## Effective hole mass and mean nearest-neighbour distance for a set of crystals that contain sulfur

With r2SCAN+rVV10 in VASP, the effective hole mass and mean nearest-neighbour distance were calculated for 14 crystals that contain sulfur. The table collects the results. Of the listed quantities, only the mean atomic mass is not a calculated result, since the formula fixes it.

| crystal | structure | hole mass (mₑ) | mean nearest-neighbour distance (Å) | mean atomic mass (u) |
|---|---|---|---|---|
| WMoTe2S2 | P3m1 | 0.894 | 2.522 | 100 |
| WSeS | P6_3mc | 0.730 | 2.453 | 98 |
| Ge4Sn4Se7S | P1 | 0.390 | 2.580 | 84 |
| ZnPbS2 | P3m1 | 0.575 | 2.449 | 84 |
| WMoSe2S2 | P-6m2 | 0.785 | 2.468 | 84 |
| HfS2 | P4_2/nmc | 0.422 | 2.507 | 81 |
| ZrHfSeS3 | P3m1 | 0.331 | 2.573 | 74 |
| Ge4Se3S | Cm | 1.181 | 2.491 | 70 |
| WMo3Se2S6 | Imm2 | 0.780 | 2.424 | 68 |
| Zr2Sn2SeS7 | P3m1 | 0.336 | 2.579 | 60 |
| YScAg2S4 | Cmm2 | 0.602 | 2.586 | 60 |
| GeSnS4 | P-3m1 | 0.663 | 2.493 | 53 |
| MgSnP2S6 | C2 | 0.991 | 2.177 | 40 |
| H2C4SN | P2_1/c | 2.330 | 1.266 | 12 |

Of all entries, H2C4SN has the largest effective hole mass (2.330 mₑ) and ZrHfSeS3 the smallest (0.331 mₑ). Crystals with a larger mean nearest-neighbour distance mostly have a smaller effective hole mass, though not every pair follows this. One exception is WMoTe2S2: its mean nearest-neighbour distance is larger than that of ZnPbS2 (2.522 Å against 2.449 Å), yet its effective hole mass is larger, at 0.894 mₑ against 0.575 mₑ.